**Calculated maximum shift of a host atom and maximum gap near the Fermi level of oxygen interstitials**

Here we turn to 12 oxygen interstitials, whose maximum shift of a host atom and maximum gap near the Fermi level were calculated with PBE. All calculations were made in Quantum ESPRESSO, and the table below sets out the results.

```
crystal   crystal structure                                                                      defect  max. shift of a host atom (Å)  max. gap near the Fermi level (eV)
Zr3PtS8                R-3m                                            O interstitial, cell of 25 atoms                          0.039                                0.21
NaHO                 P2_1/m                                            O interstitial, cell of 25 atoms                          0.300                                2.63
ZrSO                 P4/nmm                                            O interstitial, cell of 25 atoms                          0.503                                1.10
YGa2BiO6                 R3                                            O interstitial, cell of 31 atoms                          0.574                                3.03
MgZnO2                 R-3m  O interstitial, −1.6% biaxial strain in the (0001) plane, cell of 29 atoms                          0.624                                2.64
NaBr              rock salt                                            O interstitial, cell of 33 atoms                          0.682                                2.86
Na2SO4                 Fddd                                            O interstitial, cell of 29 atoms                          0.705                                3.96
LaAlO3               I4/mcm                                            O interstitial, cell of 41 atoms                          0.714                                4.02
NaLiO              P6_3/mmc                                            O interstitial, cell of 25 atoms                          0.728                                3.33
BaWO4                I4_1/a                                            O interstitial, cell of 25 atoms                          0.855                                3.73
CaCN2                  R-3m                                            O interstitial, cell of 33 atoms                          0.947                                2.72
CaAlF5                 C2/c                                            O interstitial, cell of 29 atoms                          1.325                                3.31
```

On the whole, the maximum shift of a host atom is larger where the maximum gap near the Fermi level is larger. This is a tendency, not a strict law. Exceptions exist, and the O interstitial in Na2SO4 and the O interstitial in CaCN2 provide one. Although the O interstitial in Na2SO4 has the larger maximum gap near the Fermi level of the two, 3.96 eV against 2.72 eV, its maximum shift of a host atom of 0.705 Å is smaller than that of the O interstitial in CaCN2, 0.947 Å.

The maximum gap near the Fermi level of the O interstitial in NaLiO (3.33 eV) is close to that of the O interstitial in CaAlF5 (3.31 eV). Their maximum shift of a host atom, however, differs clearly, 0.728 Å against 1.325 Å. Taking the 3 crystals that contain sulfur on their own, we find a mean maximum shift of a host atom of 0.416 Å. For the remaining crystals the mean is 0.750 Å.